## Band gap and effective electron mass of crystals that contain magnesium

Below are 8 crystals that contain magnesium. For each one the table gives the band gap and effective electron mass, as calculated with AM05 in SIESTA. The structures used here had been relaxed beforehand with a different method, r2SCAN.

```
crystal               band gap (eV)  electron mass (mₑ)
Mg2GeSnO6 (Cc)                2.105                 0.4
MgZnSnO4 (Imma)               1.560                 0.3
LaLuMgO4 (Aem2)               3.926                 1.3
Mg2Zn3O5 (Cm)                 1.740                 0.2
Ba2MgGe2O7 (P-42_1m)          3.797                 0.4
Sr2Mg3CdBi2Sb2 (Cm)           0.615                 0.1
MgZnSiO4 (Imma)               2.923                 0.3
Mg2Zn2SiSnO8 (C2/m)           2.010                 0.3
```

The largest effective electron mass in the table belongs to LaLuMgO4 (1.3 mₑ). The smallest effective electron mass belongs to Sr2Mg3CdBi2Sb2 (0.1 mₑ). A larger band gap mostly comes with a larger effective electron mass in this table, though not in every case. Exceptions exist. Take Mg2Zn3O5: its band gap, 1.740 eV, is larger than that of MgZnSnO4, 1.560 eV. Yet its effective electron mass, 0.2 mₑ, is smaller than that of MgZnSnO4, 0.3 mₑ.